### Results for films that contain silicon: surface energy and mean nearest-neighbour distance

The table below lists the surface energy and mean nearest-neighbour distance of 19 films that contain silicon, calculated with SevenNet-0 in SevenNet 0.13.0.

| crystal | crystal structure | film | surface energy (J/m²) | mean nearest-neighbour distance (Å) |
|---|---|---|---|---|
| MgSiO3(100) | C2/m | 12.6 Å | 0.14 | 1.72 |
| NiPdSiGe(110) | Pmm2 | 7.0 Å | 0.53 | 2.44 |
| LaAu2Si2(100) | I4/mmm | 8.8 Å | 0.70 | 2.63 |
| PdPtSiGe(010) | P2_1/m | 3.6 Å | 0.97 | 2.40 |
| LaNi2Si(11-20) | R-3m | 8.0 Å | 0.98 | 2.43 |
| CoNiSi3Ge(11-20) | R3m | 7.6 Å | 0.99 | 2.31 |
| LaCoSi(100) | P4/nmm | 6.1 Å | 1.00 | 2.47 |
| ZnCo3Si5(11-20) | P3m1 | 5.7 Å | 1.10 | 2.29 |
| ThSiO4(110) | I4_1/amd | 12.6 Å | 1.11 | 1.77 |
| NbWSi4(010) | Cmmm | 8.0 Å | 1.28 | 2.59 |
| CoNiSiGe(010) | P2_1/m | 9.7 Å | 1.38 | 2.28 |
| TiNbSi4(010) | P2_1/m | 7.1 Å | 1.43 | 2.46 |
| NiSi(001) | Pnma | 11.3 Å | 1.44 | 2.27 |
| TiSi2(010) | Fddd | 4.1 Å | 1.58 | 2.51 |
| Co2Pd4Si3(010) | Amm2 | 20.6 Å | 1.65 | 2.35 |
| TiCoNiSi2(100) | I-4m2 | 5.4 Å | 1.94 | 2.32 |
| Hf2SiC(100) | Imm2 | 4.6 Å | 2.02 | 2.19 |
| ZrSi(001) | Pnma | 5.3 Å | 2.04 | 2.58 |
| Co2Si(010) | Pnma | 3.7 Å | 2.11 | 2.34 |

No clear trend linked the mean nearest-neighbour distance to the surface energy in this set of crystals. A similar mean nearest-neighbour distance did not mean a similar surface energy: CoNiSi3Ge(11-20) had 2.31 Å and 0.99 J/m², TiCoNiSi2(100) had 2.32 Å and 1.94 J/m².